Below are the density, volume per atom and formation energy of 15 crystals that contain tantalum, all computed with r2SCAN using GPAW.

```
crystal,density (g/cm³),volume per atom (Å³),formation energy (eV/atom)
TiTaAl3Co3 (R-3m),7.6,13.3,-0.201
Ta2CuO6 (Cmmm),8.3,11.5,-2.487
CaTaPd4P4 (C2/m),7.6,16.7,-0.583
TaMoN (I-4m2),12.8,12.6,-0.722
TaMo2N3 (R32),11.1,10.3,-0.718
TaN (zinc blende),12.2,13.2,-0.821
Ta3WO8 (Cmmm),10.2,11.5,-2.587
TaWSi2C4 (P3m1),8.2,11.9,0.052
ZrTa3C4 (Cmmm),12.3,11.5,-0.842
TaNbN2 (Pc),11.6,10.8,-1.302
Ta2Se5 (C2/m),5.2,34.4,-0.545
HfTa5N6 (P-62m),14.0,11.5,-1.404
Ti3TaSi4 (Pmmm),6.1,14.8,-0.452
NaTaP2 (R-3m),5.7,19.3,-0.641
Ta5VN6 (P-6),13.0,11.1,-1.300
```

Ta2Se5 tops the table in volume per atom with 34.4 Å³, while TaMo2N3 is at the bottom with 10.3 Å³. A higher density tends to go with a smaller volume per atom.

Compare HfTa5N6 and TaMo2N3: the density of HfTa5N6 is higher (14.0 g/cm³ against 11.1 g/cm³), but its volume per atom is larger (11.5 Å³ against 10.3 Å³). HfTa5N6 has the larger volume per atom, yet it is denser than TaMo2N3. Its atoms average 97.27 u, against 69.15 u for TaMo2N3, and that difference in mass decides the density. Likewise, TaN has a higher density than Ta2CuO6 (12.2 g/cm³ against 8.3 g/cm³), yet its volume per atom is larger, at 13.2 Å³ against 11.5 Å³. Although the volume per atom of TaN is larger, its mean atomic mass of 97.48 u against 57.94 u for Ta2CuO6 more than makes up for it, so TaN is the denser of the two.